# Properties of crystals of the CdI2 type: density and lattice parameter a

Listed here are density and lattice parameter a for 10 crystals of the CdI2 type. The values were obtained from calculations with PET-OMat-S in UPET. The mean atomic mass is not a calculated result. It follows directly from the chemical formula.

| crystal | density (g/cm³) | mean atomic mass (u) | a (Å) |
|---|---|---|---|
| Ni2Pt | 13.6 | 104.16 | 2.658 |
| Ir2Ru | 18.8 | 161.84 | 2.721 |
| Ti2Co | 5.8 | 51.56 | 2.864 |
| Li2F | 1.5 | 10.96 | 2.879 |
| Mg2Co | 3.5 | 35.85 | 2.950 |
| Ti2O | 5.0 | 37.24 | 2.984 |
| Nb2B | 7.3 | 65.54 | 3.193 |
| Sc2C | 3.1 | 33.97 | 3.327 |
| CdSi2 | 4.6 | 56.19 | 3.762 |
| NbW2 | 15.2 | 153.53 | 4.563 |

The lattice parameter a is largest for NbW2 and smallest for Ni2Pt, with values of 4.563 Å and 2.658 Å respectively. In these data, the lattice parameter a gives no clear indication of the density.